The table lists Debye temperature and elastic constant C44 for 15 crystals of four elements. All values were calculated with MACE-MPA-0+D3(BJ) in MACE.

```
crystal      structure  elastic Debye temperature (K)  C44 (GPa)
KYSi2O6          I-42m                         889.60      222.1
YSc2InN4           R3m                         653.55      116.4
AlGaIn2O6        P-6m2                         529.29      102.5
ScAl2GaO6           R3                         743.23       97.8
Ti2SnPbO6       P4/mmm                         523.35       92.0
Pb4BiSb3O14       R-3m                         354.95       61.9
BaLaGaO4          I4mm                         403.02       52.9
YScCO           P6_3mc                         469.05       43.5
ScZn3InO6          R3m                         414.87       42.3
BaHfAs2O8        P-3m1                         348.83       38.4
AlGaCu2O4        P-3m1                         516.88       33.1
GaInCdSe4          I-4                         203.73       25.8
ZrPbBi2O6           R3                         194.98       25.5
Zn3Be2HgS6        P3m1                         321.53       21.6
Cs2ScCoBr6       P-3m1                         134.16        5.4
```

KYSi2O6 has the highest elastic constant C44 in the table, 222.1 GPa. Cs2ScCoBr6 has the lowest elastic constant C44, 5.4 GPa. Crystals with a higher elastic constant C44 tend to have a higher Debye temperature. Exceptions exist. Take Pb4BiSb3O14: its elastic constant C44, 61.9 GPa, is higher than that of AlGaCu2O4, 33.1 GPa. Yet its Debye temperature, 354.95 K, is lower than that of AlGaCu2O4, 516.88 K.